# Crystals of space group P6/mmm, formation energy and maximum atomic spin moment

For 8 crystals of space group P6/mmm, the table gives the formation energy and maximum atomic spin moment as calculated with PBE in VASP.

| crystal | formation energy (eV/atom) | max. spin moment of an atom (μB) |
|---|---|---|
| CaCo2Si3 | -0.456 | 0.0 |
| LuCr6Ge6 | -0.192 | 0.0 |
| ZrCr6Ge6 | -0.186 | 0.0 |
| HfV6Al6 | -0.148 | 0.0 |
| Y3Co13C2 | -0.143 | 1.6 |
| Lu2Mn6Rh3C6 | -0.012 | 1.5 |
| FeSn | -0.005 | 2.0 |
| Mn6ZnSn6 | 0.067 | 2.5 |

Crystals with a higher formation energy mostly have a larger maximum atomic spin moment as well. An exception: Lu2Mn6Rh3C6, with a higher formation energy than Y3Co13C2 (-0.012 eV/atom against -0.143 eV/atom), has a maximum atomic spin moment of 1.5 μB, which is smaller than the 1.6 μB of Y3Co13C2.